We calculated the formation energy and net spin moment per atom for 10 crystals of space group P4/mmm that contain platinum, using PBE in Quantum ESPRESSO 7.5, and collected the results in the table that follows. Keep in mind that the mean atomic mass is fixed by the formula and isn't calculated.

| crystal | formation energy (eV/atom) | mean atomic mass (u) | net moment per atom (μB) |
|---|---|---|---|
| Mn2FePt9 | −0.3217 | 160.12 | 1.1 |
| Fe2NiPt | −0.1306 | 91.37 | 1.7 |
| Fe6Pd5Pt | −0.1022 | 88.52 | 1.7 |
| NiPt | −0.0944 | 126.89 | 0.6 |
| MnNi9Pt2 | −0.0779 | 81.11 | 0.9 |
| FeNi9Pt2 | −0.0760 | 81.19 | 0.8 |
| Fe9PdPt2 | −0.0410 | 83.27 | 2.1 |
| CoNi6Pt | −0.0293 | 75.77 | 0.8 |
| Co2Ni9Pt | −0.0158 | 70.10 | 0.8 |
| Ni9PtRu2 | 0.0687 | 77.12 | 0.7 |

If you sort by mean atomic mass, the formation energies tend to drop as you go, so a higher mean atomic mass mostly goes with a lower formation energy. An exception is Fe9PdPt2: its mean atomic mass is higher than that of MnNi9Pt2 (83.27 u against 81.11 u), yet its formation energy is higher (−0.0410 eV/atom against −0.0779 eV/atom). Of all the crystals here, the formation energy is highest for Ni9PtRu2 (0.0687 eV/atom) and lowest for Mn2FePt9 (−0.3217 eV/atom). The mean formation energy is −0.1343 eV/atom for the 5 crystals that contain iron and −0.0297 eV/atom for all the rest.